# Data on crystals of four elements: formation energy and density of states near the Fermi level

The formation energy and density of states near the Fermi level of the 8 crystals of four elements in the following table are calculated values, obtained with PBEsol as implemented in VASP. The mean atomic mass needs no calculation of the crystal and is obtained from the formula alone. Whether every crystal listed here can be made is not something these calculations reveal, and some are known only as computed structures.

| crystal | structure | formation energy (eV/atom) | DOS within 0.2 eV of the Fermi level (states/eV per atom) | mean atomic mass (u) |
|---|---|---|---|---|
| Ta2W2CN3 | P3m1 | -0.758 | 0.25 | 97.95 |
| LiZn4Bi2P | P4/mmm | 0.073 | 0.18 | 89.67 |
| YAl2InAs4 | P4/mmm | -0.409 | 0.33 | 69.67 |
| Al3CoNiPt | Amm2 | -0.728 | 0.54 | 65.61 |
| MnFe2BiO6 | R3 | -1.276 | 0.56 | 47.16 |
| Li2ZrMoO4 | P-6m2 | -2.234 | 0.65 | 33.13 |
| Ti3CrCN3 | Pm | -1.118 | 0.59 | 31.20 |
| YSc2AlO6 | P4/mmm | -2.483 | 0.79 | 30.18 |

The mean atomic mass and the density of states near the Fermi level tend to move in opposite directions: where the mean atomic mass is higher, the density of states near the Fermi level is mostly lower. This is not without exceptions. Ta2W2CN3, whose mean atomic mass of 97.95 u is higher than that of LiZn4Bi2P (89.67 u), has a density of states near the Fermi level of 0.25 states/eV per atom, which is higher than the 0.18 states/eV per atom of LiZn4Bi2P. Among the 3 crystals that contain oxygen, the density of states near the Fermi level averages 0.67 states/eV per atom, whereas the others give a mean of 0.38 states/eV per atom. At one end of the range stands YSc2AlO6, whose density of states near the Fermi level of 0.79 states/eV per atom is the highest in the table, and at the other end LiZn4Bi2P, with 0.18 states/eV per atom.